The following values of mean nearest-neighbour distance and density of states near the Fermi level were obtained from PBE calculations in GPAW 26.7.0 for 15 crystals that contain germanium. Unlike the other columns, the mean atomic mass is not calculated but taken from the formula.

| crystal | mean nearest-neighbour distance (Å) | mean atomic mass (u) | DOS within 0.2 eV of the Fermi level (states/eV per atom) |
|---|---|---|---|
| V4Si3Ge (Pmmm) | 2.49 | 45.1 | 0.7 |
| Mn6GeSnC2 (P4/mmm) | 2.08 | 54.5 | 0.8 |
| MgZr4GeC2 (P-6m2) | 2.50 | 60.7 | 0.6 |
| CoNiGe2 (Pmn2_1) | 2.34 | 65.7 | 0.4 |
| CoNi2Ge6 (I4/mmm) | 2.47 | 68.0 | 0.4 |
| HfTiSi2Ge2 (C2) | 2.65 | 71.3 | 0.4 |
| Ce2Al2SiGe (Imm2) | 2.70 | 72.5 | 2.2 |
| TiRuGe (P4/nmm) | 2.61 | 73.9 | 0.5 |
| NiPdGe (P3m1) | 2.43 | 79.2 | 0.5 |
| ZrGe (NiAs type) | 2.79 | 81.9 | 0.4 |
| TaW2Si5Ge (Cm) | 2.65 | 84.6 | 0.3 |
| Ge7Pb (Pmm2) | 2.53 | 89.5 | 0.1 |
| Zr3Ag4Ge2 (P-62m) | 2.72 | 94.5 | 0.5 |
| WSiGe (Cm) | 2.63 | 94.9 | 0.2 |
| Ge7Pb3 (Cm) | 2.60 | 113.0 | 0.1 |

- Crystals with a higher mean atomic mass tend to have a lower density of states near the Fermi level.
- One exception concerns TiRuGe and CoNiGe2. The mean atomic mass is higher for TiRuGe (73.9 u) than for CoNiGe2 (65.7 u), while the density of states near the Fermi level of TiRuGe, at 0.5 states/eV per atom, is higher than that of CoNiGe2, at 0.4 states/eV per atom.
- The tendency is also not followed by NiPdGe relative to CoNi2Ge6. At 79.2 u, the mean atomic mass of NiPdGe is higher than that of CoNi2Ge6 (68.0 u), whereas the density of states near the Fermi level of NiPdGe, at 0.5 states/eV per atom, is higher than that of CoNi2Ge6, at 0.4 states/eV per atom.
- For Ce2Al2SiGe and TiRuGe, the mean atomic mass is nearly equal (72.5 u and 73.9 u), while the density of states near the Fermi level differs markedly (2.2 states/eV per atom and 0.5 states/eV per atom).